**A comparison of formation energy, band gap, volume per atom and maximum zone-centre phonon frequency without LO shift across crystals of space group I-4**

The table below collects the formation energy, band gap, volume per atom and maximum zone-centre phonon frequency without LO shift of 15 crystals of space group I-4, all of which were calculated with HSE06 in the unnamed plane-wave code.

| crystal | formation energy (eV/atom) | band gap (eV) | volume per atom (Å³) | max. phonon at Γ, no LO shift (cm⁻¹) |
|---|---|---|---|---|
| SiSnPb2P4 | 0.06 | 0.4 | 24.8 | 476 |
| LiAgB2Te4 | -0.09 | 2.1 | 23.6 | 552 |
| ZnCdSi2As4 | -0.24 | 1.7 | 22.8 | 401 |
| Be2GeSnAs4 | -0.25 | 1.3 | 20.9 | 554 |
| Zn2SiSnP4 | -0.32 | 2.0 | 20.9 | 470 |
| LiAgB2Se4 | -0.40 | 2.8 | 18.4 | 615 |
| In2AgAuS4 | -0.47 | 0.9 | 24.5 | 327 |
| CdAgAuSiS4 | -0.47 | 1.7 | 22.2 | 504 |
| AlGaS5 | -0.52 | 2.8 | 21.3 | 484 |
| NaGa2AgTe4 | -0.54 | 1.6 | 32.6 | 207 |
| LiAgB2S4 | -0.61 | 3.0 | 15.4 | 691 |
| LiAl2AgTe4 | -0.68 | 2.7 | 30.4 | 329 |
| AlCu2BS4 | -0.72 | 3.0 | 16.4 | 639 |
| LiAl2AgSe4 | -1.01 | 3.1 | 24.0 | 370 |
| LiAgB2O4 | -1.88 | 4.4 | 8.5 | 970 |

In most cases, a crystal whose band gap is larger than that of another has the lower formation energy of the two, though some pairs depart from this pattern. LiAgB2Te4 runs against this tendency: its band gap of 2.1 eV is larger than that of In2AgAuS4 (0.9 eV), yet its formation energy, -0.09 eV/atom, is higher than the -0.47 eV/atom found for In2AgAuS4. Averaging the formation energy separately gives -0.17 eV/atom for the 3 crystals that contain tin and -0.64 eV/atom for the rest of the table. Within this set, SiSnPb2P4 has the highest formation energy, at 0.06 eV/atom, whereas LiAgB2O4 has the lowest formation energy, at -1.88 eV/atom.

The calculations do not indicate whether every crystal listed here can be made, and some of them are so far known only on paper.